Calculations with PBE in GPAW were carried out for 7 crystals that contain iodine. The table gives the resulting band gaps. Prior to these calculations, all structures had been relaxed using PBEsol. The mean atomic mass is derived from the formula alone and does not come from the calculations.

```
crystal      structure  band gap (eV)  mean atomic mass (u)
CsPbI3            Pnma          2.452                144.16
CsCaI3            Pnma          3.527                110.74
K8SnPbI12         P2/m          2.601                 98.25
Hf4Si4P2ICl       I4mm          0.000                 87.55
Li2I3             R-3c          0.000                 78.92
Zn2PI             P3m1          0.847                 72.16
Mn2PI             P3m1          0.000                 66.94
```

On the whole, the mean atomic mass is higher where the band gap is larger, though the tendency is not strict. Zn2PI and Hf4Si4P2ICl run against this tendency. Zn2PI has the larger band gap of the two (0.847 eV against 0.000 eV), yet its mean atomic mass is lower (72.16 u against 87.55 u). The mean band gap is 0.282 eV among the 3 crystals that contain phosphorus and 2.145 eV among those that do not.